Electron affinity and minimum direct gap of films with (11-20) faces

Each of the 9 films with (11-20) faces in the table has its electron affinity and minimum direct gap listed, as calculated with PBE0@PBE in GPAW. Before these calculations, the structures were relaxed with PBE.

| crystal | crystal structure | film | electron affinity (eV) | minimum direct gap (eV) |
|---|---|---|---|---|
| Ga3AlAs4(11-20) | P3m1 | 6.1 Å | 3.927 | 2.19 |
| HfAlN2F(11-20) | P-6m2 | 11.6 Å | 2.702 | 2.45 |
| AlGaIn2N4(11-20) | P3m1 | 6.7 Å | 3.980 | 2.59 |
| CdS(11-20) | wurtzite | 8.4 Å | 3.747 | 3.42 |
| AlAs(11-20) | wurtzite | 4.0 Å | 3.080 | 3.54 |
| MgZnSe2(11-20) | P3m1 | 8.3 Å | 3.118 | 3.99 |
| GaAlN2(11-20) | P3m1 | 7.9 Å | 2.952 | 3.99 |
| Tl3ICl2(11-20) | P-6m2 | 9.2 Å | 2.194 | 4.05 |
| AlN(11-20) | wurtzite | 6.3 Å | 2.424 | 4.71 |

There is a tendency for the electron affinity to be smaller in crystals whose minimum direct gap is larger. MgZnSe2(11-20) and HfAlN2F(11-20) go against this. The minimum direct gap is 3.99 eV for MgZnSe2(11-20) and 2.45 eV for HfAlN2F(11-20), while the electron affinity is 3.118 eV for MgZnSe2(11-20) and 2.702 eV for HfAlN2F(11-20), so MgZnSe2(11-20) has the larger electron affinity despite its larger minimum direct gap. For the electron affinity, the two ends of the table are Tl3ICl2(11-20) at 2.194 eV and AlGaIn2N4(11-20) at 3.980 eV.